# Crystals that contain hydrogen, calculated band gaps

For 9 crystals that contain hydrogen, the band gaps were calculated with PBE, using GPAW 26.7.0. The values are given in the table below. Relaxation of the crystal structures had been carried out with PBE+D3(BJ) in advance. Unlike the other columns, the mean atomic mass was not calculated but derived from the formula.

```
crystal,structure,band gap (eV),mean atomic mass (u)
LiAs2HO6,R32,0.91,25.4
LiGaH4O4,P2/m,3.30,14.5
LiHN2O6,R32,0.00,13.2
CaHBr,P4/nmm,3.90,40.3
NbSbH8,Cmmm,0.00,22.3
AgH2N,P4_2/ncm,0.00,31.0
LiP2HO6,R32,3.22,16.6
GaAgH4O4,P2/m,0.96,24.6
LiH2N,P4_2/ncm,3.52,5.7
```

No consistent connection is found between the band gap and the mean atomic mass of the crystals listed. Band gaps calculated with PBE are usually smaller than measured ones. The calculations do not establish that every crystal listed can be made. Some are hypothetical and exist only on paper.